In the following table, 6 crystals that contain antimony are compared by their elastic constant C44, Poisson's ratio, density of states near the Fermi level and shear modulus, each value calculated with PBEsol in VASP.

```
crystal    structure  C44 (GPa)  Poisson's ratio  DOS within 0.2 eV of the Fermi level (states/eV per atom)  shear modulus (GPa)
Ga2BSb3         P3m1       34.3            0.248                                                      0.047                   38
AlBSb2           R3m       34.9            0.256                                                      0.072                   39
GaIn2SbP2       P3m1       27.3            0.279                                                      0.091                   32
AlInSbP          R3m       25.3            0.284                                                      0.078                   30
CoSb       NiAs type      106.2            0.286                                                      0.632                   76
Nb3Sb          Pm-3n       77.7            0.293                                                      0.577                   91
```

With 0.632 states/eV per atom, CoSb shows the highest density of states near the Fermi level of the set, whereas Ga2BSb3, at 0.047 states/eV per atom, shows the lowest density of states near the Fermi level. A tendency can be seen for the Poisson's ratio to be higher in crystals whose density of states near the Fermi level is higher. Against this trend, GaIn2SbP2 has a higher density of states near the Fermi level than AlInSbP (0.091 states/eV per atom and 0.078 states/eV per atom), but a Poisson's ratio that is lower, 0.279 as opposed to 0.284.